### Calculated Young's modulus, elastic constant C11 and mean nearest-neighbour distance for crystals of space group P3m1 that contain tellurium

Below are 9 crystals of space group P3m1 that contain tellurium. We calculated their Young's modulus, elastic constant C11 and mean nearest-neighbour distance with Stillinger-Weber, using LAMMPS 22 Jul 2025.

| crystal | Young's modulus (GPa) | C11 (GPa) | mean nearest-neighbour distance (Å) |
|---|---|---|---|
| Zn2HgTeSe2 | 62.1 | 103.9 | 2.51 |
| Cd6TeSe3S2 | 77.0 | 94.1 | 2.59 |
| ZnCd3TeSe3 | 73.4 | 92.0 | 2.58 |
| Cd3TeSeS | 69.7 | 85.9 | 2.60 |
| ZnCd3Te2Se2 | 62.5 | 83.5 | 2.63 |
| ZnCdHgTe3 | 48.3 | 77.0 | 2.71 |
| Cd3HgTe3S | 55.4 | 76.1 | 2.69 |
| Zn3Hg3Te5Se | 46.6 | 72.7 | 2.65 |
| Hg8Te4SeS3 | 43.4 | 68.8 | 2.62 |

As a rule, a higher elastic constant C11 comes with a higher Young's modulus. There may be exceptions. The trend is not strict. For Zn2HgTeSe2 the elastic constant C11 is 103.9 GPa, for ZnCd3TeSe3 it is 92.0 GPa. So Zn2HgTeSe2 has the higher elastic constant C11. But the Young's modulus of Zn2HgTeSe2 (62.1 GPa) is lower than that of ZnCd3TeSe3 (73.4 GPa).